Below are 14 films with (100) faces. Their maximum atomic spin moment, density of states near the Fermi level and work function come from calculations with PBEsol in GPAW.

| crystal | crystal structure | film | max. spin moment of an atom (μB) | DOS within 0.2 eV of the Fermi level (states/eV per atom) | work function (eV) |
|---|---|---|---|---|---|
| CaMnSn(100) | P4/nmm | 11.1 Å | 3.4 | 0.834 | 3.50 |
| Fe2CoNi(100) | I-4m2 | 6.9 Å | 2.8 | 1.092 | 4.62 |
| CoRuSiGe(100) | P2_1 | 9.2 Å | 0.0 | 0.530 | 4.39 |
| FeCoNi(100) | I4mm | 6.1 Å | 2.8 | 1.004 | 4.48 |
| Co3CuPd2(100) | – | 8 Å, Cu at the surface | 2.0 | 1.073 | 4.52 |
| NbVO4(100) | Imm2 | 5.9 Å | 1.5 | 0.378 | 4.30 |
| RbMnSb(100) | P4/nmm | 4.6 Å | 3.5 | 0.582 | 2.07 |
| HfVO4(100) | P-42_1m | 4.7 Å | 0.9 | 0.466 | 4.69 |
| Mn2Au5(100) | C2/m | 4.5 Å | 4.0 | 0.459 | 4.72 |
| Co2Sb(100) | P4/nmm | 3.7 Å | 1.7 | 1.096 | 4.45 |
| HfMnAl2Ge2(100) | – | 8 Å, Hf at the surface | 2.1 | 0.517 | 3.56 |
| CeCu2Ge2(100) | I4/mmm | 4.1 Å | 0.7 | 1.861 | 4.04 |
| VPt3(100) | I4/mmm | 7.7 Å | 1.0 | 1.128 | 5.20 |
| ZrFe2Si2(100) | I4/mmm | 7.6 Å | 1.4 | 0.885 | 4.68 |

The work function is largest for VPt3(100), at 5.20 eV. It is smallest for RbMnSb(100), at 2.07 eV. For these crystals, the work function does not follow the maximum atomic spin moment in any clear way. Taking only the 4 crystals that contain manganese, the mean work function is 3.46 eV. Taking all the others, it is 4.54 eV.